Computed distance to the site's neighbours, substitution energy, maximum gap near the Fermi level and change in volume per atom for point defects in crystals that contain silicon

Listed below are distance to the site's neighbours, substitution energy, maximum gap near the Fermi level and change in volume per atom of 11 point defects in crystals that contain silicon. Every value was calculated with r2SCAN using VASP.

| crystal | crystal structure | defect | mean distance to neighbours (Å) | substitution energy (eV) | max. gap near the Fermi level (eV) | change in volume (%) |
|---|---|---|---|---|---|---|
| SiO2 | I-42d | H-doped, cell of 24 atoms | 1.76 | 7.220 | 3.5 | 6.42 |
| SiC | P6_3mc | Fe-doped, cell of 32 atoms | 1.90 | 3.812 | 0.8 | 0.23 |
| Si4SnC5 | Cm | B-doped, cell of 30 atoms | 2.01 | 1.748 | 1.3 | 1.37 |
| MgSiN2 | R-3m | Au-doped, cell of 28 atoms | 2.27 | 7.514 | 2.9 | 4.12 |
| Be2SiGeP4 | I-4 | S-doped, cell of 32 atoms | 2.29 | 0.456 | 1.0 | -0.02 |
| SiGe9 | I-4m2 | P-doped, cell of 30 atoms | 2.42 | 0.750 | 0.5 | 0.04 |
| Si3Sn | R3m | Al-doped, cell of 28 atoms | 2.43 | 0.051 | 0.2 | -1.49 |
| MgSiAs2 | I-42d | S-doped, cell of 32 atoms | 2.48 | 0.300 | 1.3 | -0.44 |
| SiSn | zinc blende | Sb-doped, cell of 32 atoms | 2.65 | 0.974 | 0.5 | 0.67 |
| SiGe | I2_12_12_1 | Bi-doped, cell of 32 atoms | 2.67 | 1.687 | 0.4 | 2.49 |
| Mg8SiGe3 | Pm-3m | P-doped, cell of 24 atoms | 2.77 | -0.347 | 0.3 | -1.33 |

H-doped SiO2 shows the largest maximum gap near the Fermi level here (3.5 eV), Al-doped Si3Sn the smallest (0.2 eV). On the whole, the crystals with a larger distance to the site's neighbours are those with a smaller maximum gap near the Fermi level, with some exceptions. S-doped MgSiAs2 runs against this: its distance to the site's neighbours is larger than that of Fe-doped SiC (2.48 Å against 1.90 Å), yet its maximum gap near the Fermi level, 1.3 eV, is larger than the 0.8 eV of Fe-doped SiC. In Sb-doped SiSn versus Al-doped Si3Sn the tendency breaks down too. Although Sb-doped SiSn has the larger distance to the site's neighbours, at 2.65 Å against 2.43 Å, the maximum gap near the Fermi level of Sb-doped SiSn (0.5 eV) is larger than that of Al-doped Si3Sn (0.2 eV). For Au-doped MgSiN2 and S-doped Be2SiGeP4, similar values of distance to the site's neighbours, 2.27 Å and 2.29 Å, come with distinct values of maximum gap near the Fermi level, 2.9 eV and 1.0 eV. Taking the 4 crystals that contain germanium as one group, their mean maximum gap near the Fermi level is 0.6 eV, against 1.5 eV for the rest.

Neutral defects only: the energies assume that atoms are exchanged with the pure elements.